**Calculated volume per atom and density of crystals that contain gadolinium**

For 18 crystals that contain gadolinium, the table gives volume per atom and density. The values come from PBE calculations that I run in the unnamed plane-wave code.

\begin{tabular}{lrr}
\hline
crystal & volume per atom (Å³) & density (g/cm³) \\
\hline
GdO4 (R-3m) & 11.20 & 6.6 \\
Gd2ZrN3 (P-3m1) & 14.12 & 8.8 \\
Gd3O5 (P-3m1) & 15.22 & 7.5 \\
Gd2YN3 (P-3m1) & 15.26 & 8.1 \\
GdN (rock salt) & 15.48 & 9.2 \\
GdN (I4mm) & 15.49 & 9.2 \\
GdO4 (P6/mmm) & 16.34 & 4.5 \\
GdRuAsO (P4/nmm) & 16.94 & 8.6 \\
GdN (P6\_3/mmc) & 18.09 & 7.9 \\
GdN (wurtzite) & 18.10 & 7.9 \\
GdIrF (P4/nmm) & 18.48 & 11.0 \\
GdN (zinc blende) & 19.00 & 7.5 \\
GdSeO (P4/nmm) & 19.72 & 7.1 \\
GdB (rock salt) & 19.90 & 7.0 \\
Gd2O (I4\_1/amd) & 21.15 & 8.6 \\
GdTaO2 (P4/mmm) & 25.39 & 6.1 \\
GdOsS3 (P-6m2) & 25.88 & 5.7 \\
GdSn (CsCl type) & 27.97 & 8.2 \\
\hline
\end{tabular}

The volume per atom is largest for GdSn, at 27.97 Å³, and smallest for GdO4 (R-3m), at 11.20 Å³. Here the density and the volume per atom seem unrelated, at least in any way the table makes clear. To get the density, I divide the mean atomic mass in u by the volume per atom in Å³ and multiply by 1.6605, which gives g/cm³.